The table below lists the maximum zone-centre phonon frequency without LO shift, minimum optical phonon frequency and volume per atom of 14 crystals of space group C2/m. I calculated all values with EAM in LAMMPS.

```
crystal,"max. phonon at Γ, no LO shift (cm⁻¹)",min. optical phonon at Γ (cm⁻¹),volume per atom (Å³)
FeCo6Pt7,243.6,48.3,12.9
Co2NiPt3,252.9,67.7,12.8
Fe3Co2Pd5,250.7,74.0,13.3
CuAgPd2,213.4,82.5,14.7
Fe3Ni2Pd,273.5,86.3,12.0
Re2W5,261.7,87.5,15.0
Ta2W3,202.0,91.7,16.6
Cu6Ag,228.8,101.4,12.7
Ni2PdPt,263.6,103.5,12.8
Ti3Mo5,308.7,119.9,16.3
Co2Cu,306.9,121.4,11.4
FeCo2Ni3,314.5,159.4,11.1
Co2Ni3Cu,312.9,160.3,11.1
Fe2Ni3,420.2,209.0,10.6
```

A higher maximum zone-centre phonon frequency without LO shift usually goes with a higher minimum optical phonon frequency here. The tendency does not hold for Co2NiPt3 and Ta2W3. The maximum zone-centre phonon frequency without LO shift of Co2NiPt3 is 252.9 cm⁻¹ and that of Ta2W3 is 202.0 cm⁻¹, but the minimum optical phonon frequency of Co2NiPt3, 67.7 cm⁻¹, is lower than the 91.7 cm⁻¹ of Ta2W3. The same kind of exception occurs with Fe3Ni2Pd and Cu6Ag. Although Fe3Ni2Pd has a higher maximum zone-centre phonon frequency without LO shift (273.5 cm⁻¹, versus 228.8 cm⁻¹ for Cu6Ag), its minimum optical phonon frequency is lower, namely 86.3 cm⁻¹ versus 101.4 cm⁻¹. Averaged over the 3 crystals that contain platinum, the minimum optical phonon frequency is 73.2 cm⁻¹, compared with 117.6 cm⁻¹ for the remaining crystals.